The table below lists the isotopically pure lattice thermal conductivity at 300 K, minimum direct gap and minimum optical phonon frequency of 10 crystals that contain nitrogen. All values were calculated with r2SCAN in the unnamed plane-wave code.

```
crystal    structure  lattice thermal conductivity at 300 K, single isotopes (W/(m K))  minimum direct gap (eV)  min. optical phonon at Γ (cm⁻¹)
Si3N4         P6_3/m                                                            207.08                    5.204                           185.14
GaAlN2        Pmc2_1                                                            145.43                    3.565                           147.51
AlN        NiAs type                                                             52.48                    5.913                           196.07
Mg2PN3        Cmc2_1                                                             28.15                    5.081                           241.42
YSc3InN5        Imm2                                                              9.11                    1.112                           104.17
ScAlN2          Pmmn                                                             11.41                    1.309                           122.81
Sc2InN3         C2/c                                                             11.75                    1.911                           135.72
Y2Sc2InN5       C2/m                                                              6.12                    1.595                            98.88
Ge2SiN4          R3m                                                             46.17                    2.507                           152.93
Zr2N2O        I4/mmm                                                             25.24                    2.388                           168.22
```

Comparing any two crystals in the table, the one with the higher isotopically pure lattice thermal conductivity at 300 K will usually have the larger minimum direct gap too. This is a general pattern rather than a rule without exceptions. We can see an exception when we compare Si3N4 with AlN. Si3N4 has the higher isotopically pure lattice thermal conductivity at 300 K (207.08 W/(m K) against 52.48 W/(m K)), and yet its minimum direct gap of 5.204 eV is smaller than the 5.913 eV of AlN. The minimum direct gap spans a range from 1.112 eV for YSc3InN5 up to 5.913 eV for AlN. These are the smallest and largest values in the table. Taking the mean minimum direct gap over the 4 crystals that contain scandium gives 1.482 eV. For the remaining crystals, the mean is 4.110 eV.